Volume per atom, band gap and density in crystals of space group C2/m that contain oxygen

The table holds calculated volume per atom, band gap and density. It covers 7 crystals of space group C2/m that contain oxygen. The calculations used r2SCAN+D3(BJ) in the unnamed code. The mean atomic mass is taken directly from the formula.

```
crystal	volume per atom (Å³)	band gap (eV)	density (g/cm³)	mean atomic mass (u)
Al2Ga2SiO8	10.0	4.51	4.47	26.9
MgZnO2	9.4	3.04	5.38	30.4
Mg2V2O7	11.9	2.87	3.33	23.9
TiZnO3	11.1	2.32	4.81	32.2
SiSn3O8	10.8	2.23	6.55	42.7
ZnCuO2	9.4	0.00	7.14	40.2
HfTaSi2O8	12.2	0.00	6.18	45.3
```

As a rule, the band gap is smaller where the mean atomic mass is higher. The rule is not strict. Compare Al2Ga2SiO8 and Mg2V2O7. The mean atomic mass of Al2Ga2SiO8 is higher: 26.9 u against 23.9 u. But its band gap is larger: 4.51 eV against 2.87 eV.